For 11 crystals of two elements, the minimum direct gaps were calculated with G0W0@PBE in VASP 6.6.1 and are given below. Before these calculations, all structures were relaxed with rev-vdW-DF2. The mean atomic mass follows directly from the composition and is not a calculated quantity.

\begin{tabular}{lrrr}
\hline
crystal & structure & minimum direct gap (eV) & mean atomic mass (u) \\
\hline
PbSe & Cmcm & 1.1 & 143.09 \\
TlCl & Cmcm & 3.7 & 119.91 \\
WSe2 & P6\_3/mmc & 2.0 & 113.93 \\
SnSe & wurtzite & 0.9 & 98.84 \\
ZrSe2 & CdI2 type & 1.8 & 83.06 \\
LiI & I4/mmm & 6.2 & 66.92 \\
GaN & zinc blende & 2.8 & 41.87 \\
ZnO & wurtzite & 1.8 & 40.69 \\
MoO3 & P2\_1/m & 4.0 & 35.99 \\
AsF5 & I4/m & 7.9 & 28.32 \\
LiCl & I4/mmm & 8.5 & 21.20 \\
\hline
\end{tabular}

Where the mean atomic mass is higher, the minimum direct gap is usually smaller. The trend does not hold for TlCl compared with ZnO. With a mean atomic mass of 119.91 u against 40.69 u, TlCl still has the larger minimum direct gap, 3.7 eV against 1.8 eV. Crystals that contain selenium, 4 in total, average 1.4 eV in minimum direct gap. The remaining crystals average 5.0 eV.